The values of formation energy, volume per atom and net spin moment per atom in this table are calculated, not measured. They come from PBE+U runs in VASP 6.6.1 for 11 crystals of three elements.

| crystal | formation energy (eV/atom) | volume per atom (Å³) | net moment per atom (μB) |
|---|---|---|---|
| Fe2Ge2O7 (C2/m) | -1.89 | 12.0 | 0.0 |
| CaFeF5 (P2_1/c) | -3.36 | 14.8 | 0.0 |
| V3AuO8 (P2_1/m) | -1.98 | 13.1 | 0.0 |
| CaFe4O7 (C2/c) | -1.97 | 14.8 | 0.0 |
| LiCo5O8 (Pmna) | -1.41 | 9.4 | 0.0 |
| Fe4GeO7 (P3) | -1.69 | 11.3 | 0.1 |
| Ca12GdAl14 (C2/m) | -0.26 | 25.7 | 0.3 |
| EuGa2Ni3 (P6/mmm) | -0.41 | 15.8 | 1.2 |
| GdIr2P2 (P3_221) | -0.91 | 18.3 | 1.5 |
| Gd2Zr3Ge3 (Amm2) | -0.73 | 22.1 | 1.9 |
| Eu2SiS4 (P2_1/m) | -1.84 | 24.6 | 2.0 |

Where the net spin moment per atom is larger, the volume per atom is mostly larger too. Compare Fe4GeO7 with CaFeF5. The net spin moment per atom of Fe4GeO7 is larger, at 0.1 μB versus 0.0 μB. Its volume per atom, at 11.3 Å³ versus 14.8 Å³, is smaller all the same. The 5 crystals that contain oxygen have a mean net spin moment per atom of 0.0 μB. The others have a mean of 1.1 μB.